Substitution energy and density of states near the Fermi level of molybdenum-doped crystals

Listed below are 8 molybdenum-doped crystals. Their substitution energy and density of states near the Fermi level were calculated in the unnamed plane-wave code with HSE06.

\begin{tabular}{lrrrr}
\hline
crystal & crystal structure & defect & substitution energy (eV) & DOS within 0.4 eV of the Fermi level (states/eV per atom) \\
\hline
La2BiO2 & I4/mmm & Mo-doped, cell of 25 atoms & 3.99 & 0.0 \\
TiCr2 & cubic Laves & Mo-doped, cell of 24 atoms & -0.72 & 0.4 \\
Ta2Si & I4/mcm & Mo-doped, cell of 24 atoms & 0.58 & 0.4 \\
Nb3Au2 & I4/mmm & Mo-doped, cell of 25 atoms & 0.00 & 0.5 \\
NbIr & P4/mmm & Mo-doped, cell of 32 atoms & 0.10 & 0.6 \\
VRh & P4/mmm & Mo-doped, cell of 32 atoms & 0.31 & 0.7 \\
V3Ni & Pm-3n & Mo-doped, cell of 32 atoms & 0.42 & 0.8 \\
V3Pd & Pm-3n & Mo-doped, cell of 32 atoms & 0.37 & 0.9 \\
\hline
\end{tabular}

In this table, substitution energy does not follow density of states near the Fermi level in any clear way. Neutral defects only, with energies taken relative to the pure elements as the source and sink of atoms.